## Results for crystals that contain nickel: Fermi velocity and elastic constant C12

This section turns to 10 crystals that contain nickel, whose Fermi velocity and elastic constant C12 were computed with LDA as implemented in CP2K and are listed in the table that follows.

| crystal | structure | mean Fermi velocity (×10⁵ m/s) | C12 (GPa) |
|---|---|---|---|
| NiSnSb | half-Heusler | 6.760 | 66.9 |
| InNiSb | half-Heusler | 7.531 | 73.3 |
| ZnNiSn2 | P-3m1 | 9.125 | 77.8 |
| Al2Ni | antifluorite | 9.112 | 89.2 |
| NiSe | zinc blende | 5.585 | 110.1 |
| NiSn | CsCl type | 6.080 | 119.7 |
| InNi | CsCl type | 7.429 | 140.4 |
| ZnNi2Ge | Heusler | 6.567 | 184.9 |
| TiZnNi2 | Heusler | 3.522 | 187.5 |
| ZnNi3 | Cu3Au type | 2.455 | 199.5 |

As a rough tendency, rather than a strict rule, the Fermi velocity is lower for those crystals whose elastic constant C12 is higher. An exception can be seen in Al2Ni compared with NiSnSb, since Al2Ni has a higher elastic constant C12 (89.2 GPa as opposed to 66.9 GPa) but a higher Fermi velocity (9.112 ×10⁵ m/s as opposed to 6.760 ×10⁵ m/s). Likewise, InNi has a higher elastic constant C12 than NiSe, with 140.4 GPa as opposed to 110.1 GPa, but its Fermi velocity is higher: 7.429 ×10⁵ m/s for InNi and 5.585 ×10⁵ m/s for NiSe. ZnNi2Ge and TiZnNi2 have nearly the same elastic constant C12, 184.9 GPa and 187.5 GPa, yet their values of Fermi velocity differ clearly, at 6.567 ×10⁵ m/s and 3.522 ×10⁵ m/s. The highest Fermi velocity in the table is found for ZnNiSn2, namely 9.125 ×10⁵ m/s, and the lowest for ZnNi3, namely 2.455 ×10⁵ m/s.